# Calculated surface energy, mean nearest-neighbour distance and ionisation energy of films with (001) faces that contain oxygen

We calculate the surface energy, mean nearest-neighbour distance and ionisation energy of 10 films with (001) faces that contain oxygen with PBEsol, using VASP, and collect the values in the table below.

| crystal | crystal structure | film | surface energy (J/m²) | mean nearest-neighbour distance (Å) | ionisation energy (eV) |
|---|---|---|---|---|---|
| BeO(001) | P4_2/mnm | 4.0 Å | 2.00 | 1.5771 | 6.7 |
| Ta2O5(001) | C2/c | 5.4 Å | 1.66 | 1.8319 | 7.5 |
| Al4GeO8(001) | C2/m | 7.6 Å | 1.51 | 1.7862 | 6.7 |
| ZrHfO4(001) | P2/c | 5.3 Å | 1.28 | 2.0467 | 5.9 |
| TaNO(001) | C2/m | 19.2 Å | 1.26 | 1.9402 | 6.1 |
| SrCuO2(001) | Cmcm | 7.8 Å | 0.86 | 2.0182 | 4.0 |
| Sb2O3(001) | Pccn | 10.8 Å | 0.80 | 2.0135 | 5.3 |
| Ba2PbO4(001) | I4/mmm | 19.9 Å | 0.59 | 2.2979 | 4.0 |
| NaLaO2(001) | I4_1/amd | 8.5 Å | 0.54 | 2.3729 | 3.3 |
| AgReO4(001) | I4_1/a | 11.3 Å | 0.22 | 1.8722 | 7.1 |

NaLaO2(001) has the largest mean nearest-neighbour distance in the table, 2.3729 Å, and BeO(001) has the smallest, 1.5771 Å. The table shows a general tendency for the ionisation energy to decrease as the mean nearest-neighbour distance increases, although not in every case. Compared with BeO(001), Ta2O5(001) has a larger mean nearest-neighbour distance, 1.8319 Å against 1.5771 Å, but an ionisation energy that is higher, 7.5 eV against 6.7 eV.